The table below lists gap between filled and empty levels and defect formation energy for 11 point defects in crystals that contain cadmium. All values were calculated with r2SCAN in VASP.

| crystal | crystal structure | defect | gap between filled and empty levels (eV) | defect formation energy (eV) |
|---|---|---|---|---|
| CaCdSi2O6 | C2/c | Cd vacancy, cell of 39 atoms | 0.000 | 6.292 |
| Cd2SiGeAs4 | I-4 | Ge vacancy, cell of 31 atoms | 0.000 | 3.295 |
| MgCd3Se2S2 | Cmm2 | Cd interstitial, cell of 33 atoms | 0.933 | 2.778 |
| CdTe | wurtzite | Cd-on-Te antisite, cell of 36 atoms | 0.000 | 2.425 |
| CdSe2 | Pa-3 | Se-on-Cd antisite, cell of 24 atoms | 0.000 | 2.267 |
| CdSn3Se4 | R-3m | Se-on-Sn antisite (site 2 of 2), cell of 32 atoms | 0.090 | 1.593 |
| Cd3Cu2Sn3O8 | C2 | Cd-on-Sn antisite (site 1 of 2), cell of 32 atoms | 0.706 | 1.198 |
| ZnCd3Se4 | P-43m | Cd-on-Zn antisite, cell of 32 atoms | 1.166 | 0.156 |
| Cd5SeS4 | R3m | Se-on-S antisite (site 2 of 4), cell of 30 atoms | 1.199 | 0.115 |
| Zn2Cd2Se3S | Pm | S-on-Se antisite (site 3 of 3), cell of 32 atoms | 1.410 | -0.059 |
| ZnCd3S4 | Cm | Zn-on-Cd antisite (site 1 of 3), cell of 32 atoms | 1.748 | -0.306 |

Crystals with a larger gap between filled and empty levels mostly have a lower defect formation energy. The Cd interstitial in MgCd3Se2S2 and the Se-on-Cd antisite in CdSe2 go against this. The Cd interstitial in MgCd3Se2S2 has the larger gap between filled and empty levels (0.933 eV against 0.000 eV), yet its defect formation energy is higher: 2.778 eV against 2.267 eV. The defect formation energy ranges from -0.306 eV for the Zn-on-Cd antisite in ZnCd3S4 to 6.292 eV for the Cd vacancy in CaCdSi2O6. The 3 crystals that contain zinc have a mean defect formation energy of -0.070 eV. The others average 2.495 eV. Note on defects: neutral charge, with atoms exchanged with the pure elements.